This table covers 9 films that contain carbon. Their electron affinity, minimum direct gap, mean nearest-neighbour distance and ionisation energy were calculated in GPAW at the LDA level.

```
crystal           crystal structure    film  electron affinity (eV)  minimum direct gap (eV)  mean nearest-neighbour distance (Å)  ionisation energy (eV)
BaCO3(001)                     Pnma  13.3 Å                     0.7                      3.7                                 1.56                     4.4
NaCNO(11-20)                    R3m   5.2 Å                     1.8                      4.4                                 1.46                     6.2
GeSn2C(11-20)                   R3m   3.9 Å                     4.3                      0.6                                 2.19                     4.8
Si2Ge2SnC(100)                 Imm2   3.8 Å                     4.3                      1.2                                 2.03                     5.1
Si2GeSnC2(11-20)               P3m1   3.5 Å                     4.3                      0.9                                 1.91                     4.9
Ge3C(11-20)                    P3m1   7.2 Å                     4.4                      0.5                                 2.11                     4.9
Si2GeC(11-20)                  P3m1   3.4 Å                     4.5                      0.6                                 1.97                     5.1
Si3Ge2C(11-20)                 P3m1   3.6 Å                     4.6                      0.7                                 2.07                     5.1
Si2Ge5C(11-20)                 P3m1   9.4 Å                     4.7                      0.3                                 2.19                     4.8
```

Crystals with a larger minimum direct gap tend to have a smaller mean nearest-neighbour distance. Despite a minimum direct gap of 0.6 eV, larger than the 0.5 eV of Ge3C(11-20), GeSn2C(11-20) has a mean nearest-neighbour distance of 2.19 Å, which is larger than the 2.11 Å of Ge3C(11-20).